The distance to the site's neighbours, density of states near the Fermi level and change in volume per atom tabulated here were calculated for 17 point defects in crystals that contain titanium. The calculations used PBE and were run in VASP 6.6.1.

| crystal | crystal structure | defect | mean distance to neighbours (Å) | DOS within 0.4 eV of the Fermi level (states/eV per atom) | change in volume (%) |
|---|---|---|---|---|---|
| LiTi2O4 | spinel | Fe-doped, cell of 28 atoms | 1.99 | 0.514 | 0.878 |
| TiH2 | fluorite | F-doped, cell of 24 atoms | 2.04 | 0.535 | 4.442 |
| Hf3Ti2N5 | Immm | 20% C | 2.19 | 0.348 | 1.327 |
| Ti5Al2C3 | R-3m | 16.7% B | 2.20 | 0.443 | 1.309 |
| TiNbN2 | Pmm2 | 25% C | 2.22 | 0.672 | 1.956 |
| TiMoC | P3m1 | S-doped, cell of 27 atoms | 2.28 | 0.591 | 2.947 |
| HfTiC2 | R-3m | P-doped, cell of 28 atoms | 2.42 | 0.178 | 3.287 |
| TiSi2 | Cmcm | 4.17% Ga, +1.5% biaxial strain in the (010) plane | 2.66 | 0.298 | 0.227 |
| TiSi | Pnma | Zr-doped, cell of 32 atoms | 2.69 | 0.420 | 1.337 |
| ZrHfTi2Si4 | Pm | 6.25% In | 2.78 | 0.401 | 2.134 |
| TiNiSi2 | Pmn2_1 | 25% Hf | 2.80 | 0.390 | 2.456 |
| TiTaW2Si4 | Pmm2 | 6.25% Zn | 2.80 | 0.485 | 0.067 |
| TiTa2WSi4 | Pmm2 | Nb-doped, cell of 32 atoms | 2.81 | 0.495 | 0.122 |
| TiAl | WC type | Si-doped, cell of 36 atoms | 2.84 | 1.066 | -0.594 |
| TiAl4W | Amm2 | 25% Hf | 2.87 | 0.557 | 1.557 |
| Ti | hcp | 2.78% Mg | 2.93 | 1.254 | 0.424 |
| Ti4Al2CN | P-3m1 | Ga-doped, cell of 32 atoms | 2.94 | 0.436 | -0.140 |

No clear relationship between the density of states near the Fermi level and the distance to the site's neighbours emerges from this table. The highest density of states near the Fermi level in the table belongs to Ti with 2.78% Mg (1.254 states/eV per atom). The lowest density of states near the Fermi level belongs to P-doped HfTiC2 (0.178 states/eV per atom).